# Computed formation energies across crystals that contain germanium

We report the formation energies of 16 crystals that contain germanium, calculated at the rev-vdW-DF2 level with Quantum ESPRESSO. Unlike the other columns, the mean atomic mass comes from the formula alone.

\begin{tabular}{lrrr}
\hline
crystal & structure & mean atomic mass (u) & formation energy (eV/atom) \\
\hline
Ge4Se3S & Pmm2 & 69.94 & -0.255 \\
Ge3SnSe4 & P2\_1/m & 81.56 & -0.295 \\
Sc2GeSb2Te7 & P-3m1 & 108.27 & -0.575 \\
Si5Ge3Sn3C5 & P3m1 & 48.41 & 0.395 \\
V2GeSnC2 & P3m1 & 52.87 & 0.286 \\
InGe2SbTe5 & P-3m1 & 113.32 & -0.135 \\
Ge2BiSb3Se8 & R3m & 96.52 & -0.263 \\
Ge4Se3S & Cmc2\_1 & 69.94 & -0.287 \\
ScInGe2Te5 & P3m1 & 104.78 & -0.439 \\
Ge4Se3S & Pc & 69.94 & -0.287 \\
Ta5Ge3Sn3C5 & P3m1 & 96.18 & 0.449 \\
GeSnSb4Te4S4 & Cm & 94.07 & -0.218 \\
InGeBiS4 & R3m & 74.95 & -0.463 \\
ZrSi7Ge4C4 & P3m1 & 39.15 & 0.116 \\
HfGeSnC & P3m1 & 95.46 & 0.406 \\
Ge3PbTeSe2S & Pm & 92.84 & -0.285 \\
\hline
\end{tabular}

Among all entries, Ta5Ge3Sn3C5 has the highest formation energy at 0.449 eV/atom, while Sc2GeSb2Te7 has the lowest at −0.575 eV/atom. We see no systematic dependence of formation energy on mean atomic mass here. A mean formation energy of 0.330 eV/atom is found for the 5 crystals that contain carbon. The remaining crystals average −0.318 eV/atom. Nearly the same mean atomic mass (96.52 u, 95.46 u) does not imply similar formation energy, as Ge2BiSb3Se8 (−0.263 eV/atom) and HfGeSnC (0.406 eV/atom) show.